Below are formation energy, volume per atom and shear modulus for 16 crystals of space group Amm2. Every value is a calculated result. The calculations used PET-OMat-S and were run in UPET 0.3.1.

```
crystal	formation energy (eV/atom)	volume per atom (Å³)	shear modulus (GPa)
Al5CoNiPt2Ru	-0.7875	13.34	65
Si2Ge3Sn2C	0.3278	22.08	28
Fe3Co4Ni	0.0347	10.73	78
CoPd5Ge3	-0.4491	14.87	40
TiAl2CoCu2	-0.2728	13.22	33
ZrNbZn2	-0.0962	17.72	38
Fe3CoNi4B4	-0.2606	8.77	111
GaCuAg5Sn	0.0228	17.75	14
ZrNbCu2	0.0255	16.31	16
Mn2FeCo3P3	-0.5996	11.17	87
HfTa6NbSi8	-0.2997	16.32	59
Zr3Ta3Sn4	-0.1107	21.31	45
CoRu5Si2Ge	-0.1993	13.44	88
Al2Ga2Sb3As	-0.1969	28.42	31
Ti2VSi3	-0.4940	14.07	72
Ni3Pd2RuSi3	-0.5694	12.56	71
```

The shear modulus and the volume per atom mostly move in opposite directions. Where the shear modulus is higher, the volume per atom is usually smaller. The tendency does not hold for every pair. For HfTa6NbSi8, the shear modulus is higher than for TiAl2CoCu2 (59 GPa and 33 GPa), but the volume per atom is larger (16.32 Å³ and 13.22 Å³). The highest shear modulus in the table is that of Fe3CoNi4B4, 111 GPa. The lowest is that of GaCuAg5Sn, 14 GPa.